## Calculated longitudinal speed of sound, elastic constant C11, Grüneisen parameter and transverse speed of sound of crystals of space group R-3m that contain oxygen

Below are 9 crystals of space group R-3m that contain oxygen. For each, longitudinal speed of sound, elastic constant C11, Grüneisen parameter and transverse speed of sound were calculated with PET-OMAD-S, using UPET.

| crystal | longitudinal speed of sound (km/s) | C11 (GPa) | Grüneisen parameter at 300 K | transverse speed of sound (km/s) |
|---|---|---|---|---|
| Ba2CuBrO2 | 3.525 | 67.58 | 1.11 | 1.63 |
| GaCuO2 | 6.130 | 234.81 | 1.12 | 2.97 |
| Ba2CuClO2 | 3.670 | 69.27 | 1.14 | 1.72 |
| Ba2CuIO2 | 3.382 | 65.33 | 1.18 | 1.60 |
| CoPtO2 | 5.797 | 373.45 | 1.32 | 2.97 |
| LiRhO2 | 5.417 | 244.96 | 1.37 | 2.76 |
| NaScO2 | 7.507 | 268.24 | 1.45 | 4.51 |
| KScO2 | 7.223 | 220.75 | 1.55 | 4.22 |
| LaOF | 6.094 | 274.30 | 1.84 | 3.71 |

Where the transverse speed of sound is higher, the Grüneisen parameter is mostly larger too. Compare GaCuO2 and Ba2CuIO2. For GaCuO2, the transverse speed of sound is 2.97 km/s, for Ba2CuIO2 it is 1.60 km/s. So the transverse speed of sound of GaCuO2 is higher. But the Grüneisen parameter of GaCuO2, 1.12, is smaller than that of Ba2CuIO2, 1.18. NaScO2 and LaOF form a further exception. NaScO2 has the higher transverse speed of sound (4.51 km/s, with 3.71 km/s for LaOF). Its Grüneisen parameter is nevertheless smaller (1.45, with 1.84 for LaOF). Series with one element moving down a group: Ba2CuClO2 1.14, Ba2CuBrO2 1.11, Ba2CuIO2 1.18. The Grüneisen parameter does not change in one direction throughout.